For 11 crystals of 5 elements, the table lists density, volume per atom and transverse speed of sound. These are calculated values, obtained with PET-OMat-S+D3(BJ) in UPET 0.3.1. Just to be clear, the mean atomic masses are not computed results but are simply derived from the formulae.

```json
[
  {"crystal": "Cd3HgTe2SeS (Cm)", "density (g/cm³)": 6.1, "volume per atom (Å³)": 30.72, "transverse speed of sound (km/s)": 1.473, "mean atomic mass (u)": 113.01},
  {"crystal": "In4CuAgAs2Te4 (C222)", "density (g/cm³)": 5.9, "volume per atom (Å³)": 30.51, "transverse speed of sound (km/s)": 1.734, "mean atomic mass (u)": 107.58},
  {"crystal": "Mg2ZnAl3Sb3Te3 (Cm)", "density (g/cm³)": 4.3, "volume per atom (Å³)": 30.19, "transverse speed of sound (km/s)": 2.199, "mean atomic mass (u)": 78.58},
  {"crystal": "AlGaIn2Sb3As (Amm2)", "density (g/cm³)": 5.3, "volume per atom (Å³)": 30.16, "transverse speed of sound (km/s)": 2.128, "mean atomic mass (u)": 95.82},
  {"crystal": "Al2Ga2In2Sb5As (Pm)", "density (g/cm³)": 5.1, "volume per atom (Å³)": 29.82, "transverse speed of sound (km/s)": 2.211, "mean atomic mass (u)": 92.23},
  {"crystal": "ZnCd4HgSe5S (P1)", "density (g/cm³)": 5.8, "volume per atom (Å³)": 27.15, "transverse speed of sound (km/s)": 1.626, "mean atomic mass (u)": 95.21},
  {"crystal": "Al3In3SbAs3P2 (P31m)", "density (g/cm³)": 4.5, "volume per atom (Å³)": 25.46, "transverse speed of sound (km/s)": 2.598, "mean atomic mass (u)": 69.49},
  {"crystal": "In4Cu4TeSe3S4 (P1)", "density (g/cm³)": 5.4, "volume per atom (Å³)": 23.10, "transverse speed of sound (km/s)": 1.970, "mean atomic mass (u)": 75.39},
  {"crystal": "ScAl2Ga2InN6 (Cm)", "density (g/cm³)": 5.0, "volume per atom (Å³)": 12.18, "transverse speed of sound (km/s)": 4.027, "mean atomic mass (u)": 36.44},
  {"crystal": "YScAlInN4 (P2/m)", "density (g/cm³)": 5.9, "volume per atom (Å³)": 11.58, "transverse speed of sound (km/s)": 4.281, "mean atomic mass (u)": 41.46},
  {"crystal": "NaLiAlCoO4 (Cm)", "density (g/cm³)": 4.3, "volume per atom (Å³)": 8.73, "transverse speed of sound (km/s)": 4.767, "mean atomic mass (u)": 22.48}
]
```

The transverse speed of sound is highest for NaLiAlCoO4, at 4.767 km/s, and lowest for Cd3HgTe2SeS, at 1.473 km/s. Broadly, the higher the transverse speed of sound, the lower the mean atomic mass, though the rule is not strict. Take Al2Ga2In2Sb5As and In4Cu4TeSe3S4, which do not fit: the transverse speed of sound of Al2Ga2In2Sb5As is higher (2.211 km/s, against 1.970 km/s for In4Cu4TeSe3S4), whilst its mean atomic mass is higher (92.23 u, against 75.39 u). Averaged over the 7 crystals that contain aluminium, the transverse speed of sound is 3.173 km/s. For the others it is 1.701 km/s.